For 11 crystals of space group I4/mmm that contain fluorine, the net spin moments per atom were calculated with PBEsol in VASP. The results are given below. No calculation is needed for the mean atomic mass, which is fixed by the formula.

| crystal | mean atomic mass (u) | net moment per atom (μB) |
|---|---|---|
| Na2MnF4 | 25.3 | 0.00 |
| Ba2Mn2Se2OF2 | 66.3 | 1.07 |
| Rb3RuF6 | 47.1 | 0.10 |
| Rb3CoF6 | 42.9 | 0.40 |
| CrIn2F4 | 51.1 | 0.53 |
| Rb3MnF6 | 42.5 | 0.40 |
| Cs2CuF4 | 57.9 | 0.14 |
| Rb3CrF6 | 42.2 | 0.30 |
| MnIn2F4 | 51.5 | 0.71 |
| In2FeF4 | 51.6 | 0.57 |
| K2CrF4 | 29.5 | 0.00 |

- In general, a higher mean atomic mass goes with a larger net spin moment per atom in this table.
- One exception is Cs2CuF4 compared with CrIn2F4. Its mean atomic mass of 57.9 u exceeds the 51.1 u of CrIn2F4, while its net spin moment per atom of 0.14 μB is smaller than the 0.53 μB of CrIn2F4.
- Averaged over the 3 crystals that contain indium, the net spin moment per atom is 0.60 μB. For the rest of the table the mean is 0.30 μB.